Maximum gap near the Fermi level, outward shift of the neighbours and maximum shift of a host atom across point defects in crystals that contain tellurium

Below are 15 point defects in crystals that contain tellurium with their maximum gap near the Fermi level, outward shift of the neighbours and maximum shift of a host atom, each calculated with PBEsol using the unnamed code.

| crystal | crystal structure | defect | max. gap near the Fermi level (eV) | mean outward shift of neighbours (Å) | max. shift of a host atom (Å) |
|---|---|---|---|---|---|
| Pb7TeSeS5 | R3m | Se-on-S antisite (site 3 of 5), cell of 42 atoms | 0.239 | 0.060 | 0.1 |
| AlAgSnTe4 | I-4 | Ag-on-Al antisite, cell of 35 atoms | 0.262 | 0.096 | 0.1 |
| MgZnHgTe3 | P3m1 | Hg-on-Zn antisite, cell of 24 atoms | 0.260 | 0.133 | 0.1 |
| LiIn2CuTe4 | I-4 | In-on-Li antisite, +2% biaxial strain in the (001) plane, cell of 32 atoms | 0.240 | 0.171 | 0.2 |
| GeSn4Te5 | R-3m | Sn vacancy (site 2 of 2), cell of 29 atoms | 0.208 | −0.017 | 0.2 |
| ScBiSb2Te6 | – | Te vacancy (site 2 of 6), sheet, cell of 19 atoms | 0.400 | −0.034 | 0.2 |
| ZnHg2Te3 | C2 | Zn-on-Hg antisite, cell of 24 atoms | 0.302 | −0.189 | 0.2 |
| Pb3Te2S | I4/mmm | Pb vacancy (next to 1 S and 5 Te), cell of 29 atoms | 0.462 | −0.046 | 0.3 |
| Cd2TeSe | C222 | Cd vacancy, −3.6% biaxial strain in the (110) plane, cell of 31 atoms | 0.490 | −0.315 | 0.4 |
| InTe | – | Te vacancy, sheet, cell of 35 atoms | 0.681 | −0.406 | 0.5 |
| Zn7Te4S3 | Imm2 | S vacancy (site 2 of 2), cell of 27 atoms | 0.762 | −0.015 | 0.6 |
| MoTe4Br | – | Mo vacancy, sheet, cell of 35 atoms | 0.822 | 0.013 | 0.7 |
| MgCdTe2 | R3m | Te vacancy (next to 3 Cd and 1 Mg), cell of 27 atoms | 1.391 | −0.399 | 0.8 |
| ZnTe | zinc blende | Te vacancy, cell of 31 atoms | 1.516 | −0.118 | 1.1 |
| TlAgTe | Pnma | Te vacancy, cell of 23 atoms | 0.256 | −0.907 | 2.5 |

The maximum gap near the Fermi level ranges from 0.208 eV for the Sn vacancy in GeSn4Te5 to 1.516 eV for the Te vacancy in ZnTe. The maximum shift of a host atom tends to be larger where the maximum gap near the Fermi level is larger. One exception: the Cd vacancy in Cd2TeSe has a larger maximum gap near the Fermi level than the Te vacancy in TlAgTe (0.490 eV against 0.256 eV), while its maximum shift of a host atom is smaller (0.4 Å against 2.5 Å). Another pair runs against the tendency: the Ag-on-Al antisite in AlAgSnTe4 has the larger maximum gap near the Fermi level (0.262 eV, against 0.208 eV for the Sn vacancy in GeSn4Te5) but the smaller maximum shift of a host atom (0.1 Å, against 0.2 Å). The Hg-on-Zn antisite in MgZnHgTe3 and the Te vacancy in TlAgTe have nearly the same maximum gap near the Fermi level (0.260 eV and 0.256 eV) but clearly different maximum shift of a host atom: 0.1 Å against 2.5 Å.